For 11 point defects in crystals that contain yttrium we list here the maximum gap near the Fermi level, maximum shift of a host atom and outward shift of the neighbours, which were obtained from calculations with PBE, carried out in the unnamed plane-wave code.

| crystal | crystal structure | defect | max. gap near the Fermi level (eV) | max. shift of a host atom (Å) | mean outward shift of neighbours (Å) |
|---|---|---|---|---|---|
| LaYNb2O8 | C2 | Nb vacancy (site 1 of 2), cell of 23 atoms | 2.52 | 0.596 | 0.382 |
| YScSi2O7 | C2 | Si vacancy, cell of 32 atoms | 4.01 | 0.824 | 0.319 |
| Y2O3 | Ia-3 | Y vacancy (site 2 of 2), cell of 39 atoms | 4.24 | 0.333 | 0.318 |
| Y2Sc3N5 | I4/mmm | Sc vacancy (site 2 of 2), cell of 49 atoms | 0.31 | 0.289 | 0.219 |
| LuYAl2O6 | Imm2 | Lu vacancy, cell of 39 atoms | 4.67 | 0.178 | 0.177 |
| YSc3AlN5 | R3m | N vacancy (site 3 of 5), cell of 29 atoms | 0.51 | 0.147 | 0.120 |
| YScGaN3 | P3m1 | Y-on-Ga antisite, cell of 24 atoms | 0.51 | 0.099 | 0.084 |
| Y2ScAlN4 | R3m | N vacancy (site 1 of 8), cell of 47 atoms | 0.20 | 0.068 | 0.067 |
| YSc2In3N6 | Cm | Y-on-Sc antisite (site 1 of 2), cell of 24 atoms | 1.50 | 0.072 | 0.067 |
| YScInN3 | P3m1 | Sc-on-In antisite, cell of 24 atoms | 0.99 | 0.060 | -0.050 |
| YTaO4 | P2_1 | Ta-on-Y antisite, cell of 24 atoms | 3.44 | 0.278 | -0.182 |

The outward shift of the neighbours broadly follows the maximum shift of a host atom, so that crystals whose maximum shift of a host atom is larger tend to have an outward shift of the neighbours that is larger too. A departure from this tendency is seen for the Ta-on-Y antisite in YTaO4 and the Y-on-Ga antisite in YScGaN3. Of the two, the Ta-on-Y antisite in YTaO4 has the larger maximum shift of a host atom, 0.278 Å compared with 0.099 Å, whereas its outward shift of the neighbours, -0.182 Å, is smaller than the 0.084 Å of the Y-on-Ga antisite in YScGaN3. Averaged over the 5 crystals that contain oxygen, the maximum shift of a host atom comes to 0.442 Å, compared with 0.122 Å for the remainder.